# Crystals of space group Cmcm that contain tin: band gap and lattice parameter c

The table below lists the band gap and lattice parameter c of 6 crystals of space group Cmcm that contain tin. All values were calculated with PBEsol using CP2K.

| crystal | band gap (eV) | c (Å) |
|---|---|---|
| SrSn | 0.00 | 4.550 |
| Si3Sn | 0.00 | 3.958 |
| SnSbClO2 | 1.29 | 5.503 |
| Sn2Pb3O7 | 1.58 | 5.843 |
| Sr3Sn2O7 | 2.01 | 5.791 |
| Ca3Sn2O7 | 2.05 | 5.694 |

Crystals with a larger band gap tend to have a larger lattice parameter c as well. The tendency is not without exceptions. Compare Ca3Sn2O7 with Sn2Pb3O7: the band gap of Ca3Sn2O7, 2.05 eV, is larger than the 1.58 eV of Sn2Pb3O7, and yet the lattice parameter c of Ca3Sn2O7, 5.694 Å, is smaller than that of Sn2Pb3O7, 5.843 Å.